Results: electron affinity, minimum direct gap and ionisation energy of films with (100) faces

For 11 films with (100) faces, the electron affinity, minimum direct gap and ionisation energy were computed with PBEsol using VASP, and the results are collected in the following table. All structures were relaxed beforehand with PBE, and these geometries were kept for the present calculations.

| crystal | crystal structure | film | electron affinity (eV) | minimum direct gap (eV) | ionisation energy (eV) |
|---|---|---|---|---|---|
| SiGeO4(100) | Cmmm | 9.2 Å | 5.6 | 2.2 | 7.829 |
| Al3AsP2(100) | I-4m2 | 9.9 Å | 4.7 | 1.1 | 5.526 |
| Si5Ge2C(100) | I-4 | 10.5 Å | 4.5 | 0.4 | 4.873 |
| ScInO3(100) | C2/m | 17.3 Å | 4.4 | 2.5 | 6.724 |
| Sn2SeS(100) | Pmn2_1 | 8.2 Å | 4.2 | 1.0 | 5.105 |
| Al3AsN2(100) | Imm2 | 8.2 Å | 3.8 | 1.5 | 5.284 |
| In3SbP2(100) | I-4m2 | 4.4 Å | 3.8 | 1.0 | 4.774 |
| LiBeAs(100) | P4/nmm | 9.4 Å | 3.2 | 1.4 | 4.263 |
| RbCuTe(100) | P4/nmm | 9.4 Å | 2.3 | 0.7 | 2.919 |
| HfO2(100) | P4_2/nmc | 9.0 Å | 2.0 | 3.3 | 5.111 |
| Na3HF2(100) | C2/m | 15.1 Å | 0.9 | 3.7 | 4.464 |

In general, the electron affinity is larger where the ionisation energy is higher. A counterexample is Al3AsN2(100), whose ionisation energy (5.284 eV) is higher than that of Si5Ge2C(100) (4.873 eV) but whose electron affinity (3.8 eV) is smaller than the value for Si5Ge2C(100) (4.5 eV). A further exception is found for HfO2(100) and In3SbP2(100): HfO2(100) has the higher ionisation energy (5.111 eV against 4.774 eV), yet its electron affinity is smaller than that of In3SbP2(100) (2.0 eV against 3.8 eV). Of the crystals listed, SiGeO4(100) has the largest electron affinity, 5.6 eV, and Na3HF2(100) has the smallest electron affinity, 0.9 eV. A comparison of Sn2SeS(100) and HfO2(100) shows that a similar ionisation energy (5.105 eV, 5.111 eV) does not imply a similar electron affinity (4.2 eV, 2.0 eV).